Calculated values of densities for crystals of two elements

For 13 crystals of two elements, the table gives the densities as we calculate them with PBEsol+D3(BJ), using the unnamed code. We take the mean atomic mass from the formula, not from the calculations.

```
crystal             mean atomic mass (u)  density (g/cm³)
HgTe (zinc blende)                 164.1              8.2
TlCl (CsCl type)                   119.9              7.8
TaN (CsCl type)                     97.5             16.4
CdSe (zinc blende)                  95.7              5.8
WS2 (P6_3/mmc)                      82.7              8.3
MoP (WC type)                       63.5              7.7
SnO2 (I4_1/amd)                     50.2              6.2
ZrSi2 (Cmcm)                        49.1              5.2
ScAl3 (Cu3Au type)                  31.5              3.2
NaCl (rock salt)                    29.2              2.3
Al2O3 (P-6m2)                       20.4              3.4
LiF (rock salt)                     13.0              2.8
BN (P6_3/mmc)                       12.4              2.4
```

Crystals with a higher mean atomic mass mostly have a higher density as well. HgTe and TaN go against this tendency: HgTe has the higher mean atomic mass (164.1 u against 97.5 u), yet its density is lower, 8.2 g/cm³ against 16.4 g/cm³. HgTe is less dense than TaN despite its heavier atoms. The reason is the volume per atom, which is 33.2 Å³ for HgTe and 9.8 Å³ for TaN. The tendency fails for TlCl and WS2 too. Here TlCl reaches the higher mean atomic mass (119.9 u against 82.7 u), and yet the density of TlCl is lower than that of WS2, at 7.8 g/cm³ compared with 8.3 g/cm³. For TlCl the mean atomic mass is higher than for WS2, yet the density is lower. This follows from the volume per atom, 25.5 Å³ against 16.5 Å³. The density ranges from 2.3 g/cm³ for NaCl to 16.4 g/cm³ for TaN.